**Worked example: electron affinity, band gap and ionisation energy of sheets that contain selenium**

Here are 6 sheets that contain selenium together with their electron affinity, band gap and ionisation energy. These values are calculated, not measured: the method is AM05, and the program is Quantum ESPRESSO 7.5. Before these calculations, the crystal structures had been relaxed with PBE.

```json
[
  {"crystal": "SnSe2", "electron affinity (eV)": 5.3, "band gap (eV)": 0.8, "ionisation energy (eV)": 6.04},
  {"crystal": "Hf3Se5S", "electron affinity (eV)": 4.9, "band gap (eV)": 1.0, "ionisation energy (eV)": 5.84},
  {"crystal": "Mo3Se2S4", "electron affinity (eV)": 4.1, "band gap (eV)": 1.6, "ionisation energy (eV)": 5.65},
  {"crystal": "MoSe2", "electron affinity (eV)": 3.8, "band gap (eV)": 1.5, "ionisation energy (eV)": 5.30},
  {"crystal": "Ge2SeS", "electron affinity (eV)": 3.4, "band gap (eV)": 1.4, "ionisation energy (eV)": 4.71},
  {"crystal": "Sn2SeS", "electron affinity (eV)": 3.3, "band gap (eV)": 1.2, "ionisation energy (eV)": 4.46}
]
```

Of all the crystals listed, SnSe2 has the largest electron affinity, 5.3 eV, while Sn2SeS has the smallest, 3.3 eV. Sorted by electron affinity, the crystals stand in the same order as sorted by ionisation energy, with no exceptions.